### Density of states near the Fermi level, maximum atomic spin moment and Fermi velocity for crystals of three elements

For this exercise, 10 crystals of three elements were calculated with LAK in VASP 6.6.1, and the table gives their density of states near the Fermi level, maximum atomic spin moment and Fermi velocity. The crystal structures used here had been relaxed beforehand with PBE.

| crystal | DOS within 0.2 eV of the Fermi level (states/eV per atom) | max. spin moment of an atom (μB) | mean Fermi velocity (×10⁵ m/s) |
|---|---|---|---|
| MnCoO2 (R-3m) | 1.040 | 4.421 | 0.78 |
| AlCoRu (I4mm) | 0.602 | 1.878 | 3.66 |
| FeCoPd2 (Pmm2) | 0.602 | 3.283 | 4.03 |
| MnCuSe2 (R-3m) | 0.270 | 4.203 | 6.71 |
| FeCoNi2 (Pmm2) | 0.603 | 3.021 | 3.70 |
| FeNiAu2 (P4/mmm) | 0.911 | 3.388 | 3.00 |
| FeCoPd (I4mm) | 0.570 | 3.165 | 4.13 |
| AlCo2Ni (P-6m2) | 0.769 | 1.821 | 2.90 |
| CoNiPd (I4mm) | 0.873 | 2.185 | 3.44 |
| Al2CoPt (P4/mmm) | 0.294 | 1.153 | 7.63 |

In this set, no crystal has a maximum atomic spin moment above that of MnCoO2 (4.421 μB), and none has one below that of Al2CoPt (1.153 μB). If we sort the crystals by maximum atomic spin moment, the density of states near the Fermi level goes up and down without a clear pattern. Of the crystals in the table, 3 contain aluminium. Their mean maximum atomic spin moment is 1.617 μB, compared with 3.381 μB for all the others.